# Films with (100) faces: minimum direct gap and surface energy

For 9 films with (100) faces, the table gives minimum direct gap and surface energy as calculated with PBEsol in GPAW.

| crystal | crystal structure | film | minimum direct gap (eV) | surface energy (J/m²) |
|---|---|---|---|---|
| HfSnO4(100) | Cmmm | 10.2 Å | 1.254 | 1.144 |
| SnPbOF2(100) | Pmmn | 15.9 Å | 2.366 | 0.275 |
| BaSrO4(100) | Pmn2_1 | 5.1 Å | 2.459 | 0.444 |
| BaClF(100) | P4/nmm | 10.9 Å | 4.992 | 0.466 |
| YAgTe2(100) | P-42_1m | 13.8 Å | 0.845 | 0.515 |
| VSbTe4(100) | Pmn2_1 | 3.6 Å | 0.614 | 0.269 |
| HgSO4(100) | Pmn2_1 | 13.1 Å | 2.077 | 0.321 |
| Ba5P4(100) | Pnma | 8.3 Å | 0.586 | 0.530 |
| MgZn5O6(100) | C2 | 4.8 Å | 1.853 | 1.100 |

Of the crystals in the table, BaClF(100) has the largest minimum direct gap, 4.992 eV, and Ba5P4(100) the smallest minimum direct gap, 0.586 eV. Comparing the minimum direct gap with the surface energy row by row gives no clear pattern. The 3 crystals that contain barium have a mean minimum direct gap of 2.679 eV, the others one of 1.502 eV.